The table lists the density of states near the Fermi level and work function of 6 films that contain hafnium, calculated with revPBE in GPAW. Before these calculations, the structures had been relaxed with a different method, PBEsol.

```
crystal	crystal structure	film	DOS within 0.2 eV of the Fermi level (states/eV per atom)	work function (eV)
Zr3Hf(0001)	P6_3/mmc	5.1 Å	1.634	4.013
HfTiSi2(010)	Pmc2_1	5.1 Å	1.043	4.009
HfSi(001)	Pnma	10.4 Å	0.613	3.915
Sc3HfIn2(10-10)	–	9 Å, Hf at the surface	1.195	3.832
ZrHfC2(110)	P4/mmm	9.3 Å	0.173	3.799
HfTa2Si3C6(11-20)	–	10 Å, Hf at the surface	0.300	2.954
```

Zr3Hf(0001) has the highest density of states near the Fermi level in the table (1.634 states/eV per atom). The lowest density of states near the Fermi level is found for ZrHfC2(110) (0.173 states/eV per atom). As a rule, a higher density of states near the Fermi level goes with a larger work function, though not in every case. The tendency does not hold for Sc3HfIn2(10-10) and HfTiSi2(010). The density of states near the Fermi level of Sc3HfIn2(10-10), 1.195 states/eV per atom, is higher than that of HfTiSi2(010), 1.043 states/eV per atom, but its work function, 3.832 eV, is smaller than the 4.009 eV of HfTiSi2(010).